**Calculated effective electron mass, density and volume per atom of crystals that contain carbon**

GPAW 26.7.0 calculations with r2SCAN+D3(BJ) gave the effective electron mass, density and volume per atom of the 10 crystals that contain carbon tabulated below.

```json
[
  {"crystal": "Ga2CS", "structure": "R3m", "electron mass (mₑ)": 0.33, "density (g/cm³)": 4.735, "volume per atom (Å³)": 16.1},
  {"crystal": "GeSiC2", "structure": "P-6m2", "electron mass (mₑ)": 0.45, "density (g/cm³)": 3.453, "volume per atom (Å³)": 15.0},
  {"crystal": "Mg2C", "structure": "antifluorite", "electron mass (mₑ)": 0.27, "density (g/cm³)": 2.567, "volume per atom (Å³)": 13.1},
  {"crystal": "Ge2CO2", "structure": "I-4m2", "electron mass (mₑ)": 0.30, "density (g/cm³)": 5.347, "volume per atom (Å³)": 11.8},
  {"crystal": "Mg3BeC2", "structure": "Pn-3m", "electron mass (mₑ)": 0.26, "density (g/cm³)": 2.527, "volume per atom (Å³)": 11.6},
  {"crystal": "Li4AlGa3C4", "structure": "P-43m", "electron mass (mₑ)": 0.34, "density (g/cm³)": 4.299, "volume per atom (Å³)": 10.0},
  {"crystal": "Li4Al3GaC4", "structure": "P-43m", "electron mass (mₑ)": 0.32, "density (g/cm³)": 3.184, "volume per atom (Å³)": 9.8},
  {"crystal": "MgBeC", "structure": "half-Heusler", "electron mass (mₑ)": 0.29, "density (g/cm³)": 2.554, "volume per atom (Å³)": 9.8},
  {"crystal": "MgBe7C4", "structure": "P-43m", "electron mass (mₑ)": 0.29, "density (g/cm³)": 2.492, "volume per atom (Å³)": 7.5},
  {"crystal": "Be2C", "structure": "antifluorite", "electron mass (mₑ)": 0.29, "density (g/cm³)": 2.471, "volume per atom (Å³)": 6.7}
]
```

- Where the density is higher, the effective electron mass is mostly larger as well.
- The tendency fails for Ge2CO2 compared with GeSiC2: density 5.347 g/cm³ against 3.453 g/cm³, yet effective electron mass 0.30 mₑ against 0.45 mₑ, so its effective electron mass is smaller despite its higher density.
- The effective electron mass ranges from 0.26 mₑ for Mg3BeC2 to 0.45 mₑ for GeSiC2.